### The density of states near the Fermi level, mean nearest-neighbour distance and work function of films with (010) faces

In this example, the unnamed code and r2SCAN were used to calculate the density of states near the Fermi level, mean nearest-neighbour distance and work function for 14 films with (010) faces, and the results are collected in the table below.

```
crystal          crystal structure                     film  DOS within 0.2 eV of the Fermi level (states/eV per atom)  mean nearest-neighbour distance (Å)  work function (eV)
NiPt3Si4(010)               P2_1/m                    8.8 Å                                                        0.3                                 2.33               4.973
AlWO4(010)                  P2_1/c                    4.5 Å                                                        0.2                                 1.81               4.692
TiW(010)                      Cmmm                    4.5 Å                                                        1.8                                 2.61               4.683
Ta6CN5(010)                   Amm2                   13.7 Å                                                        0.2                                 2.04               4.648
HfVSi4(010)                   Amm2                    3.6 Å                                                        0.9                                 2.41               4.640
Ni3Sn3Bi(010)                   Cm                    6.1 Å                                                        0.6                                 2.56               4.446
ZrTiSi4(010)                  Amm2                    5.4 Å                                                        0.7                                 2.50               4.432
W2C(010)                      Pbcn                    9.1 Å                                                        0.5                                 2.08               4.412
TiNbO4(010)                   Cmmm                   13.6 Å                                                        0.5                                 1.94               4.283
Lu2AlGaB8(010)                Amm2                   13.8 Å                                                        0.3                                 1.96               4.238
TiCoMo(010)                   Ima2                    8.8 Å                                                        1.1                                 2.44               3.598
CaGaPt(010)                   Pnma                    8.8 Å                                                        0.5                                 2.66               3.564
ScWO4(010)                    Cmmm                    3.5 Å                                                        0.5                                 1.97               3.560
Co2CuAgSi4(010)                  –  11 Å, Ag at the surface                                                        0.4                                 2.30               3.537
```

One trend stands out: when the mean nearest-neighbour distance is larger, the density of states near the Fermi level is in most cases higher too. Looking closely, CaGaPt(010) and HfVSi4(010) do not fit the pattern. The mean nearest-neighbour distance is 2.66 Å for CaGaPt(010) and 2.41 Å for HfVSi4(010), while the density of states near the Fermi level is 0.5 states/eV per atom for CaGaPt(010) and 0.9 states/eV per atom for HfVSi4(010), so the density of states near the Fermi level of CaGaPt(010) is lower. Of the crystals listed, 4 contain titanium. Their mean density of states near the Fermi level is 1.0 states/eV per atom, while the others have a mean of 0.4 states/eV per atom.